For 6 crystals that contain chlorine, the band gaps were calculated with PBEsol+D3, using PySCF. The results are given in the following table. These calculations were performed on structures relaxed in advance with r2SCAN. Unlike the other columns, the mean atomic mass was derived from the formula of each crystal rather than calculated.

```
crystal           mean atomic mass (u)  band gap (eV)
BaCl2 (Pnma)                      69.4          5.171
Cs2TeCl6 (Fm-3m)                  67.3          2.626
LiCl (rock salt)                  21.2          6.143
Li4Cl3F (Pm-3m)                   19.1          5.931
Li2ClF (P4/mmm)                   17.1          6.591
Li4ClF3 (Pm-3m)                   15.0          7.354
```

In most cases, a higher mean atomic mass was accompanied by a smaller band gap. An exception to this tendency was BaCl2: its mean atomic mass was higher than that of Cs2TeCl6 (69.4 u against 67.3 u), yet its band gap was larger (5.171 eV against 2.626 eV). For the rest of the table the mean band gap was 4.647 eV, whereas for the 3 crystals that contain fluorine it was 6.625 eV.